Calculated density, maximum zone-centre phonon frequency without LO shift, birefringence and electronic permittivity of crystals that contain iodine

I used the unnamed code with PBEsol to calculate the density, maximum zone-centre phonon frequency without LO shift, birefringence and electronic permittivity of 7 crystals that contain iodine. The table collects the results.

```
crystal           density (g/cm³)  max. phonon at Γ, no LO shift (cm⁻¹)  birefringence, extraordinary less ordinary index  electronic relative permittivity
GaI3O9 (P6_3)                 5.3                                   792                                           -0.0911                              4.56
Cs2HfI6 (Fm-3m)               5.2                                   151                                            0.0000                              4.51
InI3O9 (P6_3)                 5.2                                   811                                           -0.1254                              4.24
ScI3O9 (P6_3)                 4.8                                   812                                           -0.1501                              4.33
Na6CdI8 (Fm-3m)               4.1                                   176                                            0.0000                              3.65
K2Na3I5 (I4/mmm)              3.5                                   163                                           -0.0050                              3.23
K3I2Cl (P-3m1)                2.9                                   151                                           -0.0131                              2.81
```

Of the crystals listed, GaI3O9 has the highest density (5.3 g/cm³) and K3I2Cl the lowest density (2.9 g/cm³). The electronic permittivity tends to grow with the density, with some exceptions. The tendency does not hold for InI3O9 and ScI3O9. The density of InI3O9 is higher (5.2 g/cm³ against 4.8 g/cm³), but its electronic permittivity (4.24) is lower than that of ScI3O9 (4.33). Separating out the 3 crystals that contain oxygen gives a mean density of 5.1 g/cm³ for them and 3.9 g/cm³ for the rest.